The table below lists 12 sheets that contain lead. For each crystal it gives the band gap, ionisation energy and energy above the bulk. All values were calculated with PBE+D3(BJ) in GPAW 26.7.0.

| crystal | form | band gap (eV) | ionisation energy (eV) | energy above the bulk (J/m²) |
|---|---|---|---|---|
| SnPbI6 | single layer | 0.77 | 6.1 | 0.225 |
| SnPbO2 | 4 layers | 0.77 | 3.4 | 0.420 |
| Sn2PbO3 | 2 layers | 1.04 | 4.1 | 0.515 |
| ZnPbSe2 | single layer | 1.40 | 6.0 | 0.333 |
| TiPbBr6 | single layer | 1.49 | 6.7 | 0.207 |
| PbO | 4 layers | 1.82 | 4.6 | 0.421 |
| MnPbI2Cl2 | 2 layers | 1.86 | 5.9 | 0.224 |
| CdPbI4 | 2 layers | 2.16 | 6.1 | 0.215 |
| PbI2 | 2 layers | 2.43 | 6.2 | 0.205 |
| CaPb3I8 | 2 layers | 2.73 | 6.3 | 0.202 |
| SrPbI2Br2 | single layer | 2.82 | 6.6 | 0.160 |
| K2Pb3C3O9F2 | 2 layers | 3.11 | 5.1 | 0.519 |

The ionisation energy is highest for TiPbBr6. Its value is 6.7 eV. The ionisation energy is lowest for SnPbO2. Its value is 3.4 eV. The energy above the bulk and the ionisation energy tend to move in opposite directions. Where the energy above the bulk is higher, the ionisation energy is usually lower. A few crystals may not follow this. Here is one exception. The energy above the bulk of K2Pb3C3O9F2 is 0.519 J/m², and that of SnPbO2 is 0.420 J/m². So K2Pb3C3O9F2 has the higher energy above the bulk. But the ionisation energy of K2Pb3C3O9F2 is higher: 5.1 eV, compared with 3.4 eV for SnPbO2. Now split the table into two groups. 4 crystals contain oxygen. Their mean ionisation energy is 4.3 eV. The remaining crystals have a mean ionisation energy of 6.2 eV.